**Calculated formation energy and electronic permittivity for crystals that contain phosphorus**

Each row is one of 6 crystals that contain phosphorus. The columns hold the formation energy and electronic permittivity. We calculated them in the unnamed code with PBE.

| crystal | formation energy (eV/atom) | electronic relative permittivity |
|---|---|---|
| Al2Ga3BP6 (Cm) | -0.41 | 9.960 |
| K2NaAlAsP (Ima2) | -0.57 | 6.293 |
| Zr2AsP3S12 (Pm) | -0.63 | 6.349 |
| BP (R-3m) | -0.33 | 9.821 |
| K3PSe2S2 (Fmm2) | -0.93 | 3.739 |
| AlGa3B2P6 (Cm) | -0.28 | 10.360 |

Compare the electronic permittivity with the formation energy. On the whole, a higher electronic permittivity comes with a higher formation energy. Take Al2Ga3BP6 and BP. The electronic permittivity of Al2Ga3BP6 is higher, 9.960 against 9.821. But its formation energy is lower, -0.41 eV/atom against -0.33 eV/atom. The 3 crystals that contain boron have a mean formation energy of -0.34 eV/atom. For the others the mean is -0.71 eV/atom. The formation energy spans a range from -0.93 eV/atom for K3PSe2S2 to -0.28 eV/atom for AlGa3B2P6.